Maximum gap near the Fermi level, substitution energy and distance to the site's neighbours of point defects in crystals that contain magnesium

Each row is one of 11 point defects in crystals that contain magnesium. The columns give the maximum gap near the Fermi level, substitution energy and distance to the site's neighbours. These were calculated in VASP 6.6.1 with PBE.

```
crystal,crystal structure,defect,max. gap near the Fermi level (eV),substitution energy (eV),mean distance to neighbours (Å)
Mg2ScGa3O8,Cm,"Al-doped, cell of 28 atoms",2.66,-3.00,1.865
MgZn3O4,I-42m,"Ga-doped, cell of 32 atoms",1.14,-0.10,1.916
Mg2Zn3O5,C2/m,"F-doped, cell of 30 atoms",1.37,0.55,2.293
MgTe2,Pa-3,"As-doped, cell of 24 atoms",0.95,1.13,2.740
MgC2,I4/mmm,"P-doped, cell of 24 atoms",0.99,1.38,1.606
Mg2SeS,F-43m,"Cl-doped, cell of 32 atoms",2.46,1.51,2.694
MgTa2O6,P4_2/mnm,"Ti-doped, cell of 36 atoms",2.70,1.93,1.986
Mg2ZnCdO4,P4/mmm,"Na-doped, cell of 32 atoms",0.46,2.27,2.383
Mg2Zn5O7,R3m,"Ag-doped, cell of 42 atoms",0.87,3.75,2.239
MgZn5O6,P3m1,"N-doped, cell of 36 atoms",0.84,4.50,1.955
MgAl2O4,R3m,"N-doped, cell of 28 atoms",3.22,6.01,1.992
```

The substitution energy ranges from -3.00 eV for Al-doped Mg2ScGa3O8 to 6.01 eV for N-doped MgAl2O4. There is no clear link between the distance to the site's neighbours and the substitution energy here. Ti-doped MgTa2O6 and N-doped MgAl2O4 are close in distance to the site's neighbours (1.986 Å and 1.992 Å). They are far apart in substitution energy (1.93 eV and 6.01 eV).